# Crystals of three elements: formation energy, mean nearest-neighbour distance and minimum direct gap

The table lists the formation energy, mean nearest-neighbour distance and minimum direct gap of 13 crystals of three elements. All values were calculated with PBEsol in GPAW 26.7.0.

```
crystal           formation energy (eV/atom)  mean nearest-neighbour distance (Å)  minimum direct gap (eV)
Zn4TeSe3 (Pmm2)                        -0.59                                2.463                    0.937
SiPbC2 (P6_3mc)                         0.81                                1.970                    0.886
BaTiSe3 (P3m1)                         -1.23                                2.696                    0.610
Zn5SeS4 (Imm2)                         -0.79                                2.328                    1.766
Mg3ZnTe4 (P-43m)                       -0.70                                2.698                    1.858
SrMgF4 (P4/mmm)                        -3.56                                2.271                    5.887
Ga4As3P (Cm)                           -0.32                                2.420                    0.657
MnGeO3 (R-3)                           -1.57                                1.928                    1.036
Rb2TiCl6 (Fm-3m)                       -1.90                                2.595                    2.130
MgHfO3 (Cmce)                          -3.14                                2.061                    3.399
Ca3SiSe (P3m1)                         -0.82                                2.949                    0.752
CsBSe3 (P2_1/c)                        -0.58                                2.356                    1.707
VInO4 (Cmcm)                           -2.06                                1.778                    3.109
```

The formation energy is highest for SiPbC2 (0.81 eV/atom) and lowest for SrMgF4 (-3.56 eV/atom). The minimum direct gap and the formation energy tend to move in opposite directions. A larger minimum direct gap mostly goes with a lower formation energy. CsBSe3 is an exception. Its minimum direct gap is larger than that of BaTiSe3 (1.707 eV against 0.610 eV). But its formation energy is higher: -0.58 eV/atom against -1.23 eV/atom. The 3 crystals that contain magnesium have a mean formation energy of -2.47 eV/atom. The others have a mean of -0.91 eV/atom.